Table of ionisation energy and electron affinity for films with (010) faces

We calculated the ionisation energy and electron affinity of 12 films with (010) faces with LDA, using CP2K 2026.2. The results are listed below. The geometries used here come from earlier relaxations with r2SCAN.

```json
[
  {"crystal": "TlAgSe(010)", "crystal structure": "Pnma", "film": "4.6 Å", "ionisation energy (eV)": 4.18, "electron affinity (eV)": 3.36},
  {"crystal": "Sc4InN5(010)", "crystal structure": "Immm", "film": "9.0 Å", "ionisation energy (eV)": 4.29, "electron affinity (eV)": 3.63},
  {"crystal": "NaCdSb(010)", "crystal structure": "Pnma", "film": "7.1 Å", "ionisation energy (eV)": 4.35, "electron affinity (eV)": 3.95},
  {"crystal": "ZnAsS(010)", "crystal structure": "Pnma", "film": "7.4 Å", "ionisation energy (eV)": 4.79, "electron affinity (eV)": 4.46},
  {"crystal": "Ge2BiSbTe5(010)", "crystal structure": "Cm", "film": "6.1 Å", "ionisation energy (eV)": 4.87, "electron affinity (eV)": 3.98},
  {"crystal": "Al2GaInSb4(010)", "crystal structure": "Cm", "film": "6.6 Å", "ionisation energy (eV)": 4.97, "electron affinity (eV)": 4.81},
  {"crystal": "AlInBSb3(010)", "crystal structure": "Cm", "film": "4.2 Å", "ionisation energy (eV)": 5.12, "electron affinity (eV)": 3.92},
  {"crystal": "Al2GaInSbAs3(010)", "crystal structure": "Cm", "film": "6.2 Å", "ionisation energy (eV)": 5.19, "electron affinity (eV)": 4.85},
  {"crystal": "BiSeI(010)", "crystal structure": "Pnma", "film": "6.3 Å", "ionisation energy (eV)": 5.70, "electron affinity (eV)": 4.44},
  {"crystal": "Al5SbAs3P(010)", "crystal structure": "Cm", "film": "4.1 Å", "ionisation energy (eV)": 5.76, "electron affinity (eV)": 3.81},
  {"crystal": "In2O3(010)", "crystal structure": "Pbcn", "film": "11.1 Å", "ionisation energy (eV)": 6.78, "electron affinity (eV)": 6.51},
  {"crystal": "V2O5(010)", "crystal structure": "Pmmn", "film": "17.4 Å", "ionisation energy (eV)": 6.89, "electron affinity (eV)": 6.01}
]
```

The ionisation energy ranges from 4.18 eV for TlAgSe(010) to 6.89 eV for V2O5(010). There is a tendency for the ionisation energy to be higher when the electron affinity is larger. ZnAsS(010) and Al5SbAs3P(010) go against this tendency. ZnAsS(010) has the larger electron affinity (4.46 eV against 3.81 eV), yet its ionisation energy is lower: 4.79 eV against 5.76 eV.